Here we have 7 crystals of three elements. Their net spin moment per atom, density and mean nearest-neighbour distance were computed with PBE, using VASP. The formula alone gives the mean atomic mass, so that column does not depend on the calculations.

```
crystal            net moment per atom (μB)  density (g/cm³)  mean atomic mass (u)  mean nearest-neighbour distance (Å)
LuCo3P2 (P6/mmm)                        0.0            8.899                  69.0                                 2.37
Fe2Co2Pd3 (I4mm)                        1.5            9.833                  78.4                                 2.56
MnAlNi6 (P4/mmm)                        0.7            7.955                  54.3                                 2.52
MgMnTe2 (P-3m1)                         1.2            5.386                  83.6                                 2.94
TiAl3O6 (R3)                            0.1            4.014                  22.5                                 1.89
CrRu2Si (Heusler)                       0.5            9.076                  70.6                                 2.56
Co2Pd2N (P4/mmm)                        0.7            9.492                  68.9                                 2.10
```

The mean atomic mass and the mean nearest-neighbour distance tend to go up together: where the mean atomic mass is higher, the mean nearest-neighbour distance is mostly larger as well. The tendency does not hold for LuCo3P2 compared with MnAlNi6. Although the mean atomic mass of LuCo3P2 is higher, at 69.0 u against 54.3 u, its mean nearest-neighbour distance of 2.37 Å is smaller than the 2.52 Å of MnAlNi6.